## Computed electron affinity, surface energy, mean nearest-neighbour distance and band gap of films that contain tellurium

Here are the calculated electron affinity, surface energy, mean nearest-neighbour distance and band gap for 15 films that contain tellurium, obtained with LDA in the unnamed code.

```
crystal             crystal structure    film  electron affinity (eV)  surface energy (J/m²)  mean nearest-neighbour distance (Å)  band gap (eV)
Te5Se(100)                         C2  17.6 Å                     4.7                   0.62                                2.748           0.38
GaIn3Te4(100)                   I-42m   4.1 Å                     4.7                   0.33                                2.840           0.32
CdSnTe2(11-20)                   R-3m   4.3 Å                     4.3                   0.29                                2.788           0.72
ZnCd2Te2Se(010)                  Imm2  10.9 Å                     4.3                   0.40                                2.591           1.01
PbTe(110)                   rock salt   9.0 Å                     4.2                   0.40                                3.011           0.73
ZnHg2Te3(010)                    Imm2   6.7 Å                     4.1                   0.29                                2.649           0.97
ZnCdTeSe(11-20)                   R3m   8.4 Å                     4.1                   0.27                                2.494           1.44
AlAgTe2(110)                    I-42d  13.2 Å                     4.1                   0.41                                2.606           1.39
CdPbTe2(11-20)                   R-3m   4.4 Å                     4.1                   0.28                                2.803           0.94
Mg2CdHg2Te3S2(010)                 Cm   6.5 Å                     4.1                   0.39                                2.557           1.59
Zn2CdHg2Te5(010)                   Cm   6.6 Å                     4.0                   0.34                                2.637           1.20
Y4Te4SeS(100)                    Imm2   8.9 Å                     3.9                   0.72                                2.792           0.47
MgSnTeS(11-20)                    R3m   6.1 Å                     3.7                   0.46                                2.609           1.37
Be2Cd2HgTe5(11-20)                R3m   4.3 Å                     3.5                   0.25                                2.517           2.08
YBiTeO2(100)                     I4mm   7.8 Å                     2.9                   0.92                                2.331           1.22
```

PbTe(110) has the largest mean nearest-neighbour distance in the table (3.011 Å). The smallest mean nearest-neighbour distance belongs to YBiTeO2(100) (2.331 Å). On the whole, the band gap is smaller where the mean nearest-neighbour distance is larger. Compare PbTe(110) with Te5Se(100): mean nearest-neighbour distance 3.011 Å against 2.748 Å, band gap 0.73 eV against 0.38 eV. The mean nearest-neighbour distance of PbTe(110) is larger, and still its band gap is larger. Mg2CdHg2Te3S2(010) and YBiTeO2(100) do not fit the tendency either. With 2.557 Å, the mean nearest-neighbour distance of Mg2CdHg2Te3S2(010) is larger than the 2.331 Å of YBiTeO2(100), but the band gap of Mg2CdHg2Te3S2(010) is larger, at 1.59 eV against 1.22 eV.